**Computed ionisation energy, maximum atomic spin moment and electron affinity for films with (100) faces**

The 10 films with (100) faces in the table below were calculated with PBE in VASP, and for each we give the ionisation energy, maximum atomic spin moment and electron affinity.

| crystal | crystal structure | film | ionisation energy (eV) | max. spin moment of an atom (μB) | electron affinity (eV) |
|---|---|---|---|---|---|
| TiVO4(100) | Pmn2_1 | 4.4 Å | 5.5 | 0.9 | 5.34 |
| YFeAsS(100) | P4/nmm | 4.4 Å | 5.1 | 2.0 | 5.01 |
| AlFeF5(100) | Immm | 3.6 Å | 5.5 | 3.6 | 4.97 |
| LiMnAsO4(100) | I-4 | 12.4 Å | 6.0 | 4.4 | 4.58 |
| CaMnO3(100) | Pnma | 5.4 Å | 5.2 | 2.6 | 4.29 |
| MnCdS2(100) | Pmn2_1 | 6.1 Å | 4.9 | 4.3 | 4.28 |
| MnCdTe2(100) | Pmn2_1 | 4.6 Å | 5.0 | 4.3 | 4.00 |
| MgCoO2(100) | Pmn2_1 | 4.9 Å | 4.0 | 2.5 | 3.65 |
| Sr2NiMoO6(100) | I4/m | 5.6 Å | 4.2 | 1.4 | 3.58 |
| YCrO3(100) | Pnma | 11.2 Å | 4.1 | 2.7 | 3.49 |

Comparing the ionisation energy with the maximum atomic spin moment, no clear trend emerges across these crystals. The mean maximum atomic spin moment is 3.9 μB among the 4 entries that contain manganese and 2.2 μB among those that do not. LiMnAsO4(100) has the largest maximum atomic spin moment in the table, at 4.4 μB, and TiVO4(100) has the smallest maximum atomic spin moment, at 0.9 μB.